This table gathers calculated values of density of states near the Fermi level and defect formation energy for 14 germanium vacancies in crystals that contain germanium. The calculations used PBEsol and were run in GPAW.

| crystal | crystal structure | defect | DOS within 0.4 eV of the Fermi level (states/eV per atom) | defect formation energy (eV) |
|---|---|---|---|---|
| Ti3Co3SiGe2 | P-6 | Ge vacancy (next to 6 Co and 3 Ti), cell of 26 atoms | 0.805 | 2.801 |
| CaBe2Ge2 | P4/nmm | Ge vacancy (5-fold site), cell of 29 atoms | 0.166 | 2.688 |
| Ti4AlGeC2 | P-6m2 | Ge vacancy, cell of 31 atoms | 0.480 | 2.545 |
| W2Mo2Si5Ge3 | Pm | Ge vacancy (next to 2 Ge, 1 Mo, 3 Si and 4 W), cell of 23 atoms | 0.392 | 2.258 |
| Ge4Sn | Imm2 | Ge vacancy (site 5 of 5), cell of 29 atoms | 0.270 | 2.080 |
| NiPdSiGe | P2_1/m | Ge vacancy, cell of 31 atoms | 0.344 | 1.704 |
| Sr2Cu2SiGe | Pmm2 | Ge vacancy, cell of 23 atoms | 0.485 | 1.663 |
| CaGaGe | P6_3/mmc | Ge vacancy, cell of 35 atoms | 0.273 | 1.593 |
| GeSn | wurtzite | Ge vacancy, cell of 35 atoms | 0.196 | 1.341 |
| Si2Ge3Sn | P3m1 | Ge vacancy (next to 1 Si and 3 Sn), cell of 23 atoms | 0.241 | 1.282 |
| SiGe2Sn | R3m | Ge vacancy (next to 1 Si and 3 Sn), cell of 27 atoms | 0.218 | 1.238 |
| Pt4Si3Ge | Pmn2_1 | Ge vacancy, cell of 31 atoms | 0.238 | 0.723 |
| Ge5C | I-4m2 | Ge vacancy (site 2 of 3), cell of 29 atoms | 0.131 | 0.337 |
| Si2GeC | Cm | Ge vacancy (site 2 of 3), cell of 23 atoms | 0.151 | 0.254 |

The density of states near the Fermi level is highest for the Ge vacancy in Ti3Co3SiGe2 (0.805 states/eV per atom) and lowest for the Ge vacancy in Ge5C (0.131 states/eV per atom). As a general tendency, the density of states near the Fermi level is higher in crystals whose defect formation energy is higher. The Ge vacancy in CaBe2Ge2 and the Ge vacancy in CaGaGe go against this trend: the Ge vacancy in CaBe2Ge2 has the higher defect formation energy of the two (2.688 eV against 1.593 eV), yet its density of states near the Fermi level is lower (0.166 states/eV per atom against 0.273 states/eV per atom).

The defects are neutral, and their energies refer to atoms exchanged with the pure elements.